### Calculated density of states near the Fermi level, distance to the site's neighbours and substitution energy for point defects in crystals that contain tantalum

We consider 11 point defects in crystals that contain tantalum. Their density of states near the Fermi level, distance to the site's neighbours and substitution energy were computed in VASP at the PBEsol level and are listed below.

```
crystal     crystal structure                      defect  DOS within 0.4 eV of the Fermi level (states/eV per atom)  mean distance to neighbours (Å)  substitution energy (eV)
Ta                        bcc   V-doped, cell of 32 atoms                                                      1.278                            2.786                      0.22
Ta3Nb                   Fm-3m  Li-doped, cell of 32 atoms                                                      1.211                            2.787                      1.49
TaNbCo6                P4/mmm  Ti-doped, cell of 32 atoms                                                      1.096                            2.512                     -0.12
CaTaFe4                 F-43m  Hf-doped, cell of 24 atoms                                                      0.829                            2.912                     -0.67
TaMoN2                  P-3m1   S-doped, cell of 36 atoms                                                      0.397                            2.331                      2.06
TaNb2CN2                 I4mm   S-doped, cell of 30 atoms                                                      0.388                            2.485                      1.92
TiTaAl6                  Cmmm  Sc-doped, cell of 32 atoms                                                      0.326                            2.858                      0.19
Ta3Nb3B4C2              P-3m1   P-doped, cell of 36 atoms                                                      0.303                            2.445                      0.64
TiTaSi4                  F222  As-doped, cell of 36 atoms                                                      0.294                            2.852                      0.49
ZrTaC2                   R-3m   P-doped, cell of 28 atoms                                                      0.290                            2.440                      1.04
TaSiAs                 P4/nmm  Ga-doped, cell of 24 atoms                                                      0.241                            2.577                      0.45
```

Crystals with a higher substitution energy tend to have a smaller distance to the site's neighbours. The rule is not strict. Compare As-doped TiTaSi4 and Ti-doped TaNbCo6. The substitution energy of As-doped TiTaSi4 is higher, at 0.49 eV against -0.12 eV. Yet its distance to the site's neighbours is larger: 2.852 Å against 2.512 Å. The defects are neutral. Their energies refer to atoms exchanged with the pure elements.